The table below lists the mean nearest-neighbour distance, effective electron mass and effective hole mass I have calculated so far for 6 crystals of space group P-4m2, using RPBE in GPAW.

```
crystal,mean nearest-neighbour distance (Å),electron mass (mₑ),hole mass (mₑ)
MgZnTe2,2.75,0.134,0.3
Li2Zn2AsP,2.55,0.085,0.2
AlInP2,2.46,0.142,0.2
CdZnS2,2.45,0.150,0.3
GaAlP2,2.41,0.195,0.3
ZnBeS2,2.22,0.299,0.5
```

As far as I can see, the mean nearest-neighbour distance tends to run against the effective electron mass: where the effective electron mass is larger, the mean nearest-neighbour distance is usually smaller. The trend fails for MgZnTe2 and Li2Zn2AsP. MgZnTe2 leads in effective electron mass, 0.134 mₑ to 0.085 mₑ, and yet its mean nearest-neighbour distance of 2.75 Å is larger than the 2.55 Å of Li2Zn2AsP. Among these results, Li2Zn2AsP has the smallest effective electron mass (0.085 mₑ) and ZnBeS2 the largest effective electron mass (0.299 mₑ).